Calculated values of the formation energy and density of states near the Fermi level for 7 crystals that contain nitrogen are summarized below. The calculations used PBEsol as implemented in VASP.

\begin{tabular}{lrrr}
\hline
crystal & structure & formation energy (eV/atom) & DOS within 0.2 eV of the Fermi level (states/eV per atom) \\
\hline
Cu3IrN & Pm-3m & 0.46 & 0.7 \\
Ta3CN2 & Amm2 & -1.01 & 0.2 \\
CaZn2SbN & Pmmm & -0.31 & 0.3 \\
Hf2TiC2N & I4mm & -1.33 & 0.2 \\
InBi3N4 & I4/mmm & 0.56 & 0.1 \\
TaMo3N4 & C2/m & -0.77 & 0.5 \\
ZrTi5C2N2 & C2 & -1.16 & 0.8 \\
\hline
\end{tabular}

The density of states near the Fermi level ranges from 0.1 states/eV per atom for InBi3N4 to 0.8 states/eV per atom for ZrTi5C2N2. The density of states near the Fermi level does not follow the formation energy in any evident way here.